The longitudinal speed of sound and shear modulus of crystals that contain strontium

For 8 crystals that contain strontium, the longitudinal speed of sound and shear modulus given below were calculated with CHGNet 0.3.0 using the chgnet package. The mean atomic mass is given by the composition alone and requires no calculation of the crystal.

\begin{tabular}{lrrrr}
\hline
crystal & structure & longitudinal speed of sound (km/s) & shear modulus (GPa) & mean atomic mass (u) \\
\hline
Sr3HfVO7 & I4mm & 5.874 & 59 & 50.4 \\
Sr2HfMnO6 & P4/mmm & 5.928 & 70 & 50.5 \\
SrCuO2 & P4/mmm & 5.587 & 52 & 45.8 \\
SrCoCO2 & P4/mmm & 6.294 & 55 & 38.1 \\
SrFeCO2 & P4/mmm & 5.517 & 50 & 37.5 \\
Sr3FeTeO7 & I4mm & 5.245 & 42 & 46.5 \\
SrNbO3 & cubic perovskite & 6.476 & 54 & 45.7 \\
SrTiFe2O6 & P4/mmm & 7.417 & 73 & 34.3 \\
\hline
\end{tabular}

In most pairs of crystals, the one whose shear modulus is higher also has the higher longitudinal speed of sound. One departure from the trend concerns Sr3HfVO7 and SrNbO3. The shear modulus is 59 GPa for Sr3HfVO7 and 54 GPa for SrNbO3, while the longitudinal speed of sound is 5.874 km/s and 6.476 km/s respectively, so the longitudinal speed of sound of Sr3HfVO7 is lower. Among the crystals listed, SrTiFe2O6 has the highest shear modulus, at 73 GPa, and Sr3FeTeO7 the lowest shear modulus, at 42 GPa.